## Band gaps of crystals that contain tantalum, calculated values

I calculated the band gaps of 11 crystals that contain tantalum with HSE06 in VASP. The results are in the table. The structures used here were relaxed beforehand with PBE. Unlike the other columns, the mean atomic mass follows directly from the formula.

| crystal | structure | mean atomic mass (u) | band gap (eV) |
|---|---|---|---|
| TaNbTe8 | P422 | 129.5 | 0.000 |
| TaAs | NiAs type | 127.9 | 0.000 |
| TaNbAg2S6 | Pmc2_1 | 68.2 | 1.239 |
| TaNbV2O10 | Amm2 | 38.3 | 2.820 |
| TaAg2SbO6 | R-3 | 61.4 | 3.271 |
| TaSbO5 | I4mm | 54.7 | 3.499 |
| NaTaAgSbO6 | R3 | 53.0 | 3.506 |
| NaTaO3 | cubic perovskite | 50.4 | 3.601 |
| ScTaO4 | P-4m2 | 48.3 | 4.050 |
| ScHf2TaO8 | I-4 | 59.2 | 5.218 |
| LiTaO3 | R3c | 47.2 | 5.250 |

As a tendency, a higher mean atomic mass goes with a smaller band gap. Compare ScHf2TaO8 with TaNbV2O10: mean atomic mass 59.2 u against 38.3 u, band gap 5.218 eV against 2.820 eV. The mean atomic mass of ScHf2TaO8 is higher, and still its band gap is larger. Split the table by whether the crystals contain oxygen: the 8 that do average 3.902 eV in band gap, the others 0.413 eV.